Results for gallium-doped crystals that contain oxygen: change in volume per atom and distance to the site's neighbours

Collected below are the change in volume per atom and distance to the site's neighbours of 8 gallium-doped crystals that contain oxygen, obtained from MACE-MPA-0 calculations carried out with MACE 0.3.16.

| crystal | crystal structure | defect | change in volume (%) | mean distance to neighbours (Å) |
|---|---|---|---|---|
| MgZn5O6 | R3 | Ga-doped, cell of 24 atoms | 0.64 | 1.9011 |
| SiGe2SnO8 | Cmm2 | Ga-doped, cell of 24 atoms | 0.67 | 1.9839 |
| MgZnO2 | R3m | Ga-doped, +3% biaxial strain in the (0001) plane, cell of 28 atoms | 0.18 | 1.9171 |
| SiGeSn2O8 | Cmmm | Ga-doped, cell of 24 atoms | -2.55 | 2.0012 |
| MgZn4O5 | Cm | Ga-doped, cell of 30 atoms | 0.20 | 1.8985 |
| KAlSiO4 | P31c | Ga-doped, cell of 42 atoms | 2.34 | 1.8385 |
| V2Zn3O8 | Cmce | Ga-doped, cell of 26 atoms | -0.57 | 2.0387 |
| ZrHfSi2O8 | I-4 | Ga-doped, cell of 24 atoms | 3.31 | 1.8700 |

Crystals with a larger distance to the site's neighbours tend to have a smaller change in volume per atom. The tendency is not without exceptions. Thus Ga-doped SiGe2SnO8 has a larger distance to the site's neighbours than Ga-doped MgZn4O5 (1.9839 Å against 1.8985 Å), yet its change in volume per atom is larger: 0.67 % compared with 0.20 %. The change in volume per atom ranges from -2.55 % for Ga-doped SiGeSn2O8 to 3.31 % for Ga-doped ZrHfSi2O8.